## Change in volume per atom and distance to the site's neighbours of point defects in crystals that contain mercury

We tabulate the change in volume per atom and distance to the site's neighbours for 9 point defects in crystals that contain mercury. Every entry was calculated. The method is PBEsol, and the program is the unnamed code.

| crystal | crystal structure | defect | change in volume (%) | mean distance to neighbours (Å) |
|---|---|---|---|---|
| Ag2HgGeTe3S | Cm | Br-doped, cell of 32 atoms | 2.83 | 2.702 |
| MgHgTeSe | R3m | 25% Tl | 2.08 | 2.908 |
| CuAgHgGeTe4 | I-4 | Sb-doped, cell of 32 atoms | 1.77 | 2.853 |
| Ag2HgSiS4 | I-42m | Sb-doped, cell of 32 atoms | 1.57 | 2.677 |
| LiHg3 | P6_3/mmc | 25% Mg, +1.2% biaxial strain in the (0001) plane | 1.22 | 3.084 |
| Zn2Cd2HgS5 | R3m | Ga-doped, cell of 40 atoms | 1.10 | 2.406 |
| Zn3HgS4 | Pm | 8.33% Al, +2% biaxial strain in the (010) plane | 0.69 | 2.316 |
| GaHgSbTe | R3m | 6.25% Se | -0.53 | 2.651 |
| AgHgAsS3 | Cc | 16.7% P | -0.92 | 2.412 |

- Crystals with a larger distance to the site's neighbours mostly have a larger change in volume per atom as well. This is a tendency, not a strict rule.
- An exception: LiHg3 with 25% Mg has a distance to the site's neighbours of 3.084 Å, above the 2.702 Å of Br-doped Ag2HgGeTe3S. Its change in volume per atom, 1.22 %, is smaller than the 2.83 % of Br-doped Ag2HgGeTe3S.
- Among the crystals here, 5 contain sulfur. For these, the distance to the site's neighbours averages 2.503 Å. For all others it averages 2.874 Å.